### Results for elemental crystals: density and volume per atom

The table lists the density and volume per atom of 13 elemental crystals, calculated with PBEsol+D3 in GPAW 26.7.0.

\begin{tabular}{lrrr}
\hline
crystal & structure & density (g/cm³) & volume per atom (Å³) \\
\hline
Sb & R-3m & 6.9 & 29.36 \\
Pb & bcc & 12.0 & 28.68 \\
Ge & Ia-3 & 5.8 & 20.79 \\
Au & Pm-3m & 17.1 & 19.16 \\
Ta & hcp & 17.0 & 17.69 \\
Au & hcp & 19.5 & 16.81 \\
Ag & fcc & 11.2 & 16.03 \\
Al & hcp & 2.8 & 16.01 \\
Ti & fcc & 5.0 & 15.91 \\
Ti & P6/mmm & 5.0 & 15.78 \\
Pt & hcp & 22.0 & 14.71 \\
Pd & hcp & 12.4 & 14.23 \\
Zn & bcc & 7.9 & 13.67 \\
\hline
\end{tabular}

The largest volume per atom in the table is found for Sb (29.36 Å³), the smallest for Zn (13.67 Å³). The volume per atom and the density appear to be unrelated for the crystals listed here. The density is calculated from the mean atomic mass in u divided by the volume per atom in Å³, multiplied by 1.6605 to convert to g/cm³. A similar volume per atom does not imply a similar density, as seen for Ag (16.03 Å³, 11.2 g/cm³) and Al (16.01 Å³, 2.8 g/cm³).